We calculated the band gap, volume per atom and density of 14 crystals of space group Pm that contain phosphorus with r2SCAN, using VASP 6.6.1, and collected the results in the table below. The mean atomic mass column is derived from the formula alone and is not part of the computed results.

<table>
<tr><th>crystal</th><th>band gap (eV)</th><th>mean atomic mass (u)</th><th>volume per atom (Å³)</th><th>density (g/cm³)</th></tr>
<tr><td>GaIn3As3P</td><td>0.4</td><td>83.7</td><td>26.280</td><td>5.29</td></tr>
<tr><td>TaNb3P2N2</td><td>0.0</td><td>68.7</td><td>13.532</td><td>8.43</td></tr>
<tr><td>Ga4SbAs2P</td><td>0.3</td><td>72.7</td><td>23.562</td><td>5.12</td></tr>
<tr><td>Al2GaIn2B3P8</td><td>0.7</td><td>39.6</td><td>17.961</td><td>3.66</td></tr>
<tr><td>Al4In6As2P7N</td><td>0.2</td><td>58.9</td><td>22.853</td><td>4.28</td></tr>
<tr><td>AlInAsP</td><td>1.5</td><td>61.9</td><td>24.177</td><td>4.25</td></tr>
<tr><td>B2AsP</td><td>1.3</td><td>31.9</td><td>12.650</td><td>4.18</td></tr>
<tr><td>Na6Mn2AsPC2O14</td><td>2.4</td><td>23.1</td><td>12.042</td><td>3.19</td></tr>
<tr><td>In6SbAs4P</td><td>0.0</td><td>95.1</td><td>29.100</td><td>5.43</td></tr>
<tr><td>Al3InAs3P</td><td>1.5</td><td>56.4</td><td>23.467</td><td>3.99</td></tr>
<tr><td>SiGeSn4P8</td><td>0.0</td><td>58.8</td><td>25.787</td><td>3.79</td></tr>
<tr><td>In4SbAsP2</td><td>0.0</td><td>89.7</td><td>28.707</td><td>5.19</td></tr>
<tr><td>Al6Sb5P</td><td>0.9</td><td>66.8</td><td>27.857</td><td>3.98</td></tr>
<tr><td>Ta2NbPC2</td><td>0.0</td><td>85.0</td><td>13.931</td><td>10.13</td></tr>
</table>

Broadly speaking, the crystals whose band gap is larger are the ones whose mean atomic mass is lower. One exception is GaIn3As3P compared with SiGeSn4P8: GaIn3As3P has the larger band gap of the two (0.4 eV against 0.0 eV), yet its mean atomic mass is higher (83.7 u against 58.8 u).